# Maximum shift of a host atom and outward shift of the neighbours across point defects in crystals that contain boron

Here are maximum shift of a host atom and outward shift of the neighbours for 14 point defects in crystals that contain boron. None of these are measured. They were calculated with PBEsol in VASP 6.6.1.

| crystal | crystal structure | defect | max. shift of a host atom (Å) | mean outward shift of neighbours (Å) |
|---|---|---|---|---|
| B3AsN2 | P3m1 | B vacancy (next to 3 N), cell of 53 atoms | 1.311 | 0.22 |
| LaNi2B2C | I4/mmm | Ni-on-B antisite, cell of 30 atoms | 0.347 | 0.35 |
| Al2BAs3 | P3m1 | Al vacancy (site 1 of 2), cell of 23 atoms | 0.324 | -0.29 |
| Cu4BN2Cl | P4/mmm | N vacancy, cell of 31 atoms | 0.323 | -0.25 |
| B6As | R-3m | As-on-B antisite (next to 6 B), cell of 56 atoms | 0.322 | 0.16 |
| B | R-3m | B vacancy (6-fold site), cell of 47 atoms | 0.254 | -0.03 |
| Al2B3N5 | Cm | Al vacancy (site 2 of 2), cell of 29 atoms | 0.187 | 0.04 |
| BN | Cmc2_1 | B-on-N antisite, −3% biaxial strain in the (10-10) plane, cell of 32 atoms | 0.158 | 0.09 |
| MgSi2B2 | Pnnm | Mg vacancy, cell of 29 atoms | 0.149 | -0.02 |
| AlBP2 | P-4m2 | B vacancy, cell of 31 atoms | 0.144 | 0.01 |
| Hf4BC3 | Pm-3m | Hf vacancy (next to 6 C), cell of 31 atoms | 0.101 | 0.10 |
| WB2 | P6_3/mmc | B vacancy (site 1 of 3), cell of 47 atoms | 0.065 | 0.00 |
| NdB6 | Pm-3m | Nd vacancy, cell of 27 atoms | 0.011 | -0.01 |
| ScTaB4 | Pmmm | Sc-on-Ta antisite, cell of 24 atoms | 0.009 | 0.00 |

- Maximum shift of a host atom does not tell us much about outward shift of the neighbours here. There is no clear pattern.
- The maximum shift of a host atom of the N vacancy in Cu4BN2Cl is 0.323 Å. For the As-on-B antisite in B6As, it is 0.322 Å, nearly the same. But the outward shift of the neighbours values are -0.25 Å and 0.16 Å.
- The maximum shift of a host atom ranges from 0.009 Å for the Sc-on-Ta antisite in ScTaB4 to 1.311 Å for the B vacancy in B3AsN2.
- 3 crystals here contain arsenic. Their mean maximum shift of a host atom is 0.652 Å. For the others, it is 0.159 Å.